The volume per atom and density of crystals of three elements

For this part of the work we calculated the volume per atom and density of 14 crystals of three elements, using PET-OMAD-S as implemented in UPET 0.3.1, and the results are collected in the table below. No calculation stands behind the mean atomic mass, which we obtained from the formula of each crystal.

| crystal | structure | volume per atom (Å³) | mean atomic mass (u) | density (g/cm³) |
|---|---|---|---|---|
| Li6ZnS4 | P6_3mc | 15.78 | 21.4 | 2.3 |
| Ge7Sn3C2 | Cm | 21.15 | 74.0 | 5.8 |
| Al4BiSb3 | P-4m2 | 29.82 | 85.3 | 4.7 |
| Zn3Ag3Sn2 | Pmm2 | 18.21 | 94.6 | 8.6 |
| Ge2SiN4 | I-42d | 10.71 | 32.8 | 5.1 |
| CrWSi4 | Cmmm | 12.61 | 58.0 | 7.6 |
| Cd2PbSe3 | P3m1 | 31.22 | 111.5 | 5.9 |
| MoSiC | I4mm | 11.65 | 45.3 | 6.5 |
| GaRu3Ge2 | P-6m2 | 16.34 | 86.4 | 8.8 |
| In2BiP | R3m | 31.16 | 117.4 | 6.3 |
| Cs2SeBr6 | Fm-3m | 33.76 | 91.6 | 4.5 |
| Zn4Te3S | Cc | 25.64 | 84.5 | 5.5 |
| MgTaN2 | P4/mmm | 10.10 | 58.3 | 9.6 |
| ZrHfV4 | Cm | 15.79 | 78.9 | 8.3 |

In most cases, the crystals whose volume per atom is larger are also those whose mean atomic mass is higher. Against this trend, Li6ZnS4 combines a larger volume per atom than MgTaN2 (15.78 Å³ versus 10.10 Å³) with a mean atomic mass that is lower (21.4 u versus 58.3 u). Li6ZnS4 and ZrHfV4 have almost the same volume per atom (15.78 Å³ and 15.79 Å³), yet their mean atomic mass differs clearly, at 21.4 u and 78.9 u.